For 17 crystals that contain chromium, we calculated the Debye temperature and elastic constant C44 with PET-OMat-S, using UPET, and collect the results here.

\begin{tabular}{lrr}
\hline
crystal & elastic Debye temperature (K) & C44 (GPa) \\
\hline
CrCoO3 (R32) & 718.33 & 144 \\
Cr3Si (Pm-3n) & 682.89 & 141 \\
HfNb2CrC4 (R3m) & 621.89 & 177 \\
Zr4NbCrN6 (P-3m1) & 619.15 & 162 \\
Nb2Cr2C3 (I4/mmm) & 597.28 & 103 \\
ZrCrN2 (P-6) & 577.10 & 89 \\
Ta2CrC3 (P-3m1) & 569.50 & 197 \\
MnCrP2 (P-3m1) & 559.41 & 196 \\
Hf2Cr3N5 (I4/mmm) & 535.02 & 78 \\
Nb2CrWN2 (P4mm) & 533.18 & 107 \\
Cr4AlS8 (F-43m) & 478.47 & 58 \\
Cr2Ga (I4/mmm) & 476.86 & 94 \\
Ti4CrFe2Ni (R3m) & 451.69 & 79 \\
CrFeSb2 (P-3m1) & 337.96 & 88 \\
CrPd4 (I4/m) & 314.64 & 86 \\
MnCrSbP (P3m1) & 314.36 & 92 \\
CrCdS2 (R3m) & 171.12 & 7 \\
\hline
\end{tabular}

On the whole, entries whose Debye temperature is higher also show a higher elastic constant C44. Cr3Si runs against this trend: its Debye temperature is higher than that of Ta2CrC3 (682.89 K against 569.50 K), yet its elastic constant C44, at 141 GPa, is lower than the 197 GPa of Ta2CrC3.